## Exercise: comparing band gaps across crystals that contain tin

Let us work through a set of 6 crystals that contain tin. Their band gaps were calculated with Quantum ESPRESSO 7.5 at the rev-vdW-DF2 level and are listed below. Unlike the other columns, the mean atomic mass was not calculated with the method above but worked out from the formula.

<table>
<tr><th>crystal</th><th>structure</th><th>band gap (eV)</th><th>mean atomic mass (u)</th></tr>
<tr><td>GeSnO2</td><td>P2_1/m</td><td>1.2</td><td>55.83</td></tr>
<tr><td>ZnGe2SnO4</td><td>I4mm</td><td>0.8</td><td>49.17</td></tr>
<tr><td>Ge5Sn3Se8</td><td>P1</td><td>0.6</td><td>84.44</td></tr>
<tr><td>TaPtSnS6</td><td>P3m1</td><td>0.0</td><td>76.34</td></tr>
<tr><td>PtMoSnSe6</td><td>R3</td><td>0.0</td><td>98.17</td></tr>
<tr><td>Pt2SnTe6</td><td>P-3m1</td><td>0.0</td><td>141.61</td></tr>
</table>

- The mean band gap is 0.9 eV for the 3 crystals that contain germanium and 0.0 eV for those that do not.
- Here the two properties run against each other: where the band gap is larger, the mean atomic mass is usually lower.
- Compare GeSnO2 and ZnGe2SnO4. GeSnO2 has the larger band gap, 1.2 eV against 0.8 eV. But its mean atomic mass, 55.83 u, is higher than the 49.17 u of ZnGe2SnO4.

Some of the crystals in this list exist only on paper. Calculations of this kind do not settle whether all of them can be made.